**Point defects in crystals that contain tellurium: gap between filled and empty levels and maximum atomic spin moment**

This table covers 9 point defects in crystals that contain tellurium. Their gap between filled and empty levels and maximum atomic spin moment were calculated with PBE using VASP 6.6.1.

```
crystal     crystal structure                                                               defect  gap between filled and empty levels (eV)  max. spin moment of an atom (μB)
Rb2NiTe2                 Immm                                           Bi-doped, cell of 35 atoms                                     0.158                              0.26
Al4Te2SeS                  Pm                    6.25% Sn, +0.5% biaxial strain in the (100) plane                                     0.208                              0.20
MgZnCd4Te6                 Cm                                           Sb-doped, cell of 36 atoms                                     0.131                              0.26
K2MnTe2                  Ibam                                           Bi-doped, cell of 30 atoms                                     0.344                              4.21
CsLiTeO4                  I-4                                           Ta-doped, cell of 28 atoms                                     0.022                              0.20
MgTe              zinc blende                                           Bi-doped, cell of 32 atoms                                     0.000                              0.27
BiSbTe2Se                   –                                  Sb vacancy, sheet, cell of 34 atoms                                     0.000                              0.05
ZnTe                    I-4m2  Zn vacancy, −1% biaxial strain in the (001) plane, cell of 31 atoms                                     0.000                              0.00
ZnCdTe2                  P3m1                     11.1% Mn, +2% biaxial strain in the (0001) plane                                     0.634                              4.24
```

A larger gap between filled and empty levels goes, on the whole, with a larger maximum atomic spin moment. Al4Te2SeS with 6.25% Sn runs against this tendency: its gap between filled and empty levels of 0.208 eV is larger than that of Bi-doped MgTe (0.000 eV), yet its maximum atomic spin moment, 0.20 μB, is smaller than the 0.27 μB of Bi-doped MgTe.